**Survey of crystals that contain carbon: density of states near the Fermi level, net spin moment per atom, degree of spin polarisation near the Fermi level and formation energy**

The table lists the density of states near the Fermi level, net spin moment per atom, degree of spin polarisation near the Fermi level and formation energy of 6 crystals that contain carbon, all calculated with PBEsol in VASP. Whether every crystal here can actually be made is not answered by these calculations. Some are known only on paper.

| crystal | structure | DOS within 0.2 eV of the Fermi level (states/eV per atom) | net moment per atom (μB) | degree of spin polarisation (%) | formation energy (eV/atom) |
|---|---|---|---|---|---|
| Fe4C | Pm-3m | 1.02 | 1.583 | 73.42 | 0.09 |
| EuSiCO | P3m1 | 0.95 | 1.540 | 68.75 | -0.35 |
| Mn6GaSnC2 | P4/mmm | 0.77 | 0.704 | 42.01 | -0.15 |
| Mn6GeSnC2 | P4/mmm | 0.72 | 0.590 | 39.46 | -0.14 |
| Nb2CrCN2 | Imm2 | 0.46 | 0.291 | 13.03 | -0.80 |
| ZrVSiC | R3m | 0.69 | 0.076 | 0.21 | -0.54 |

The highest density of states near the Fermi level belongs to Fe4C (1.02 states/eV per atom), the lowest density of states near the Fermi level to Nb2CrCN2 (0.46 states/eV per atom). In general, the net spin moment per atom is larger where the density of states near the Fermi level is higher, though not in every case. The tendency does not hold for ZrVSiC and Nb2CrCN2. The density of states near the Fermi level of ZrVSiC is higher (0.69 states/eV per atom against 0.46 states/eV per atom), but its net spin moment per atom is smaller (0.076 μB against 0.291 μB).